### Minimum optical phonon frequency, density and maximum zone-centre phonon frequency without LO shift of crystals of space group R-3

Listed are 10 crystals of space group R-3 with their minimum optical phonon frequency, density and maximum zone-centre phonon frequency without LO shift, as calculated with PBE in CP2K 2026.2.

| crystal | min. optical phonon at Γ (cm⁻¹) | density (g/cm³) | max. phonon at Γ, no LO shift (cm⁻¹) |
|---|---|---|---|
| ZnSnO3 | 102.6 | 6.385 | 571 |
| GePbB2O6 | 89.7 | 5.688 | 1189 |
| NbCuO3 | 65.1 | 5.721 | 669 |
| SnPb6Se7 | 15.7 | 7.641 | 128 |
| La2YGaO6 | 88.0 | 6.313 | 631 |
| MgTiO3 | 223.0 | 3.748 | 688 |
| ZnGeO3 | 111.0 | 5.923 | 647 |
| Li6MoO6 | 149.8 | 2.949 | 738 |
| Si | 135.4 | 2.562 | 474 |
| La2AlGaO6 | 10.8 | 6.646 | 697 |

SnPb6Se7 has the highest density in the table, at 7.641 g/cm³, and Si the lowest, at 2.562 g/cm³. Density and minimum optical phonon frequency tend to move in opposite directions, a higher density mostly going with a lower minimum optical phonon frequency. ZnSnO3 departs from this: its density is higher than that of NbCuO3 (6.385 g/cm³ against 5.721 g/cm³), yet its minimum optical phonon frequency is higher (102.6 cm⁻¹ against 65.1 cm⁻¹). With PBE, volumes usually come out slightly too large and densities correspondingly slightly too low.